## Effective electron mass and minimum direct gap across crystals that contain nitrogen

The table below lists the effective electron mass and minimum direct gap of 9 crystals that contain nitrogen, all calculated with LDA in VASP 6.6.1. The geometries used here were relaxed with PBE first.

\begin{tabular}{lrr}
\hline
crystal & electron mass (mₑ) & minimum direct gap (eV) \\
\hline
Sc3AlGaN5 (R3m) & 0.388 & 1.4 \\
YSc2N3 (Cmcm) & 0.347 & 0.4 \\
Sc2InBN4 (I-4m2) & 0.586 & 0.6 \\
Si3Ge3N8 (C2) & 0.354 & 2.7 \\
Hf3N4 (Fd-3m) & 0.251 & 0.9 \\
Sc3AlInN5 (R3m) & 0.460 & 1.5 \\
Y2ScInN4 (I-4m2) & 0.299 & 0.7 \\
Sc4InN5 (I4/m) & 0.571 & 1.4 \\
La3Sc2InN6 (P3m1) & 0.535 & 0.5 \\
\hline
\end{tabular}

Of all the crystals here, YSc2N3 has the smallest minimum direct gap, 0.4 eV, and Si3Ge3N8 the largest, 2.7 eV. Minimum direct gap and effective electron mass show no clear connection in this set of crystals.